# Films that contain oxygen: surface energy, mean nearest-neighbour distance and minimum direct gap

The 9 films that contain oxygen in the table come with their surface energy, mean nearest-neighbour distance and minimum direct gap. These are LDA results from the unnamed code.

| crystal | crystal structure | film | surface energy (J/m²) | mean nearest-neighbour distance (Å) | minimum direct gap (eV) |
|---|---|---|---|---|---|
| HfO2(101) | P4_2/nmc | 11.9 Å | 1.406 | 2.06 | 4.292 |
| CaMoO4(001) | I4_1/a | 5.5 Å | 0.620 | 1.85 | 3.675 |
| ScInO3(0001) | R-3 | 9.5 Å | 1.413 | 2.04 | 3.021 |
| NaNbO3(11-20) | R3c | 8.1 Å | 1.279 | 1.93 | 2.956 |
| La3LuO6(010) | Cm | 7.7 Å | 1.161 | 2.21 | 2.836 |
| BaBiClO2(100) | Cmcm | 11.6 Å | 1.023 | 2.40 | 1.810 |
| GaCuO2(10-10) | P6_3/mmc | 10.2 Å | 0.973 | 1.84 | 1.344 |
| Ag2O(111) | Pn-3m | 5.4 Å | 0.763 | 2.02 | 0.759 |
| LiNbO2(11-20) | P6_3/mmc | 7.2 Å | 2.701 | 1.96 | 0.295 |

Knowing the minimum direct gap tells little about the mean nearest-neighbour distance here. The minimum direct gap ranges from 0.295 eV for LiNbO2(11-20) to 4.292 eV for HfO2(101).